Using rev-vdW-DF2 in VASP, we obtain the effective hole mass and effective electron mass of 10 sheets that contain lead. The table below lists the results.

| crystal | form | hole mass (mₑ) | electron mass (mₑ) |
|---|---|---|---|
| PbBi2Se4 | 2 layers | 1.317 | 0.11 |
| PbC2O4 | single layer | 2.236 | 2.19 |
| CdPb3O4 | 2 layers | 0.658 | 0.48 |
| Pb2TeSe | single layer | 0.138 | 0.15 |
| SnPb3O4 | 2 layers | 7.793 | 0.51 |
| PbI2 | single layer | 1.179 | 0.26 |
| MgPbO2 | single layer | 0.821 | 0.46 |
| PbSe | single layer | 0.131 | 0.12 |
| SnPbTe2 | single layer | 0.091 | 0.10 |
| SnPbO2 | 2 layers | 4.499 | 0.53 |

SnPb3O4 has the largest effective hole mass in the table, 7.793 mₑ, and SnPbTe2 has the smallest, 0.091 mₑ. The table shows a general tendency for the effective electron mass to increase along with the effective hole mass, although not in every case. PbBi2Se4 and CdPb3O4 go against this tendency: PbBi2Se4 has the larger effective hole mass (1.317 mₑ against 0.658 mₑ), yet its effective electron mass is smaller (0.11 mₑ against 0.48 mₑ). The 3 crystals that contain tin have a mean effective hole mass of 4.128 mₑ, the others a mean of 0.926 mₑ.